Films with (100) faces that contain oxygen compared by band gap, electron affinity and ionisation energy

The table below lists the band gap, electron affinity and ionisation energy of 9 films with (100) faces that contain oxygen, calculated with PW91 in SIESTA. Before these calculations, each structure was relaxed with PBEsol.

```
crystal	crystal structure	film	band gap (eV)	electron affinity (eV)	ionisation energy (eV)
Sr2ZrHfO6(100)	I4/m	5.7 Å	4.00	0.92	4.9
HfO2(100)	–	7 Å, O at the surface	3.73	1.97	5.7
ZrO2(100)	P4_2/nmc	10.8 Å	3.40	2.30	5.7
MgZnO2(100)	Pmn2_1	6.5 Å	2.40	3.32	5.7
YAlO3(100)	Pnma	5.3 Å	3.40	2.33	5.7
In2O3(100)	C2/m	11.6 Å	0.77	5.64	6.4
VSnO4(100)	Cmmm	13.0 Å	0.35	6.32	6.7
Ga2O3(100)	C2/m	6.0 Å	2.21	4.86	7.1
LaTaSi2O8(100)	I-4m2	6.9 Å	3.16	4.04	7.2
```

Of the crystals in the table, LaTaSi2O8(100) has the highest ionisation energy, at 7.2 eV, and Sr2ZrHfO6(100) has the lowest, at 4.9 eV. As a rule, though with exceptions, a crystal whose electron affinity is larger also has a higher ionisation energy. Among the crystals that break the pattern are In2O3(100) and LaTaSi2O8(100), where a larger electron affinity for In2O3(100) (5.64 eV against 4.04 eV) goes with a lower ionisation energy (6.4 eV against 7.2 eV).